# Titanium vacancies in crystals that contain silicon, calculated defect formation energy and density of states near the Fermi level

The defect formation energy and density of states near the Fermi level of 10 titanium vacancies in crystals that contain silicon in this table come from r2SCAN calculations in GPAW 26.7.0.

| crystal | crystal structure | defect | defect formation energy (eV) | DOS within 0.4 eV of the Fermi level (states/eV per atom) |
|---|---|---|---|---|
| Ti3Co3Si2Ge | P-62m | Ti vacancy, cell of 26 atoms | 3.123 | 0.6 |
| Ti5Si3 | P6_3/mcm | Ti vacancy (15-fold site), cell of 31 atoms | 2.471 | 0.7 |
| HfTi2NbSi8 | Pm | Ti vacancy (site 1 of 2), cell of 23 atoms | 2.500 | 0.2 |
| TiTaSi4 | P2_1/m | Ti vacancy, cell of 23 atoms | 1.967 | 0.3 |
| HfTi3Si8 | Amm2 | Ti vacancy (site 2 of 2), cell of 35 atoms | 3.054 | 0.2 |
| Ti3IrSi4 | Pm | Ti vacancy (site 1 of 3), cell of 31 atoms | 1.977 | 0.5 |
| Ti2Ag2SiGe | Pmn2_1 | Ti vacancy (7-fold site), cell of 23 atoms | 1.730 | 0.6 |
| Ti5Nb3Si8 | Cmmm | Ti vacancy (site 3 of 3), cell of 31 atoms | 2.097 | 0.6 |
| TiSiGe | Fdd2 | Ti vacancy, cell of 35 atoms | 3.713 | 0.4 |
| TiSi2 | Cmcm | Ti vacancy, cell of 29 atoms | 2.983 | 0.3 |

The highest defect formation energy belongs to the Ti vacancy in TiSiGe (3.713 eV), the lowest to the Ti vacancy in Ti2Ag2SiGe (1.730 eV). Sorting by the density of states near the Fermi level leaves the defect formation energy without a clear pattern. The defects are neutral. Their energies refer to atoms exchanged with the pure elements.